This table collects calculated band gap and surface energy for 8 films with (11-20) faces. The method throughout is PBE, and the program is Quantum ESPRESSO.

```
crystal          crystal structure   film  band gap (eV)  surface energy (J/m²)
CdPbSeS(11-20)                 R3m  4.1 Å           1.94                  0.143
PdBi(11-20)              NiAs type  6.5 Å           0.00                  0.730
AlInO3(11-20)                  R3c  5.2 Å           1.50                  1.094
Sc2Te2Se(11-20)              P-6m2  4.4 Å           0.40                  0.464
GeSn2C(11-20)                 P3m1  7.9 Å           0.36                  0.358
TiNbC(11-20)                  P3m1  6.2 Å           0.00                  2.763
TiAl(11-20)                WC type  8.6 Å           0.00                  1.498
GaAl3N4(11-20)                R-3m  4.4 Å           0.00                  2.919
```

The surface energy and the band gap tend to run in opposite directions here. Where the surface energy is higher, the band gap is mostly smaller. Compare AlInO3(11-20) with GeSn2C(11-20): the surface energy of AlInO3(11-20) is higher (1.094 J/m² against 0.358 J/m²), while its band gap is larger (1.50 eV against 0.36 eV). This runs against the tendency.

The surface energy ranges from 0.143 J/m² for CdPbSeS(11-20) to 2.919 J/m² for GaAl3N4(11-20). For the 3 crystals that contain aluminium, the mean surface energy comes to 1.837 J/m². The remaining crystals give a mean of 0.892 J/m².